The elastic constant C13, elastic constant C44 and shear modulus of crystals of four elements, as calculated

Listed below are 16 crystals of four elements with their elastic constant C13, elastic constant C44 and shear modulus. All values were calculated with PBEsol in the unnamed plane-wave code.

| crystal | structure | C13 (GPa) | C44 (GPa) | shear modulus (GPa) |
|---|---|---|---|---|
| Al4Co2AgRu | I4/mmm | 142 | 113.2 | 95 |
| Hf2TiMoN4 | I4/mmm | 125 | 107.7 | 154 |
| Ti2Pt2SiGe | R3m | 113 | 61.0 | 69 |
| Hf2TaNbC4 | P4/mmm | 110 | 187.7 | 217 |
| Ba3Ti2SnO9 | P-3m1 | 95 | 104.5 | 108 |
| Mg2ZrTiO6 | P4/mmm | 91 | 55.1 | 79 |
| Mn2CoIrGe2 | P-6m2 | 77 | 29.2 | 49 |
| AlGaAg2S4 | I-4 | 64 | 26.3 | 21 |
| ZnCdSi2As4 | I-4 | 55 | 50.1 | 38 |
| Ag2HgGeSe4 | I-42m | 51 | 21.1 | 15 |
| Cd5HgSe3S3 | P3m1 | 40 | 13.8 | 16 |
| Mg2ZnCdSe4 | P3m1 | 37 | 13.6 | 16 |
| Al2InSbP2 | P3m1 | 37 | 28.6 | 34 |
| ZnInAsSe | R3m | 34 | 22.8 | 26 |
| Hg5Te2Se2S | R3m | 33 | 11.8 | 14 |
| In6Sb2AsP3 | P3m1 | 32 | 22.0 | 24 |

A tendency can be seen for the shear modulus to be higher where the elastic constant C44 is higher. An exception is seen with Ag2HgGeSe4 and Mg2ZnCdSe4: Ag2HgGeSe4 has the higher elastic constant C44 (21.1 GPa against 13.6 GPa), yet its shear modulus (15 GPa) is lower than that of Mg2ZnCdSe4 (16 GPa).

Of all crystals listed, Hf2TaNbC4 has the highest shear modulus, at 217 GPa, and Hg5Te2Se2S the lowest, at 14 GPa. The mean shear modulus is 17 GPa among the 5 crystals that contain selenium and 81 GPa among the others.